Calculations with PBEsol+D3(BJ) in VASP 6.6.1 gave the band gaps shown here. The set covers 7 crystals that contain sulfur. Before these calculations, the geometries were relaxed with HSE06+D3. The column of mean atomic mass needs no calculation. The formula fixes it.

```
crystal,mean atomic mass (u),band gap (eV)
H4CSN2 (Pmc2_1),9.51,3.3
H2C5S2N2 (P2_1/c),14.02,1.8
CS2 (Pnma),25.38,3.2
H2C9S2I2N2 (P-1),26.83,1.4
SnS2 (R-3m),60.94,1.5
Sb2S3 (Pnma),67.94,1.2
Ga4Se3S (Pm),68.48,1.1
```

The band gap spans from 1.1 eV for Ga4Se3S to 3.3 eV for H4CSN2. A higher mean atomic mass usually goes with a smaller band gap in this table. Not all pairs follow the trend. CS2 has a higher mean atomic mass than H2C5S2N2 (25.38 u vs. 14.02 u). Its band gap is larger, though: 3.2 eV vs. 1.8 eV. Among the 4 crystals that contain carbon, the mean band gap is 2.4 eV. Among the others it is 1.3 eV. With PBEsol+D3(BJ), calculated band gaps usually come out below the measured ones.